**Computed band gap and effective electron mass of crystals of space group P-3m1**

Below are calculated band gap and effective electron mass for 6 crystals of space group P-3m1. The calculations used TASK and ran in GPAW. The crystal structures were relaxed beforehand with a different method, r2SCAN. The mean atomic mass is bookkeeping. It follows from the formula of each crystal.

\begin{tabular}{lrrr}
\hline
crystal & band gap (eV) & electron mass (mₑ) & mean atomic mass (u) \\
\hline
KIrS2 & 2.00 & 0.55 & 73.9 \\
NaIrS2 & 1.86 & 0.50 & 69.8 \\
Sc3C2Br & 1.20 & 0.57 & 39.8 \\
Sc3C2Cl & 1.14 & 0.53 & 32.4 \\
Sc3C2F & 1.07 & 0.50 & 29.6 \\
Sc3C2I & 1.01 & 0.58 & 47.6 \\
\hline
\end{tabular}

Crystals with a higher mean atomic mass mostly have a larger band gap as well. The rule is not strict, though. Sc3C2I and Sc3C2Cl go against the trend. The mean atomic mass is 47.6 u for Sc3C2I and 32.4 u for Sc3C2Cl. But the band gap is 1.01 eV for Sc3C2I and 1.14 eV for Sc3C2Cl, so it is smaller for Sc3C2I. At the top for band gap stands KIrS2, with 2.00 eV. At the bottom stands Sc3C2I, with 1.01 eV. Look at Sc3C2F 1.07 eV, Sc3C2Cl 1.14 eV, Sc3C2Br 1.20 eV, Sc3C2I 1.01 eV. Only one element changes, down a single group, yet the band gap changes direction along the way.